### Crystals of space group P4/mmm and their calculated density and density of states near the Fermi level

Calculations with VASP at the PBEsol level supply the density and density of states near the Fermi level of the 13 crystals of space group P4/mmm assembled in the table.

| crystal | density (g/cm³) | DOS within 0.2 eV of the Fermi level (states/eV per atom) |
|---|---|---|
| MnFe6Pt | 10.4 | 1.1 |
| Nb2PtRu | 12.8 | 0.8 |
| V2ZnAl | 6.0 | 0.7 |
| TiAl2Rh | 5.8 | 0.7 |
| KLaCo2O6 | 6.0 | 0.7 |
| AuPd2Sn | 13.3 | 0.6 |
| NbAl2Ni4Mo | 7.8 | 0.6 |
| SrHf3O6 | 8.9 | 0.5 |
| LuTi2S4I | 4.5 | 0.5 |
| InAg6Pb | 10.9 | 0.3 |
| LaTaGe2O6 | 6.1 | 0.3 |
| Hf3TiC4 | 11.2 | 0.1 |
| SrCaCd2O4 | 5.8 | 0.1 |

The densities of states near the Fermi level do not follow the densities in any recognisable way across these crystals. LuTi2S4I has the lowest density in the table, 4.5 g/cm³, whereas that of AuPd2Sn, 13.3 g/cm³, is the highest.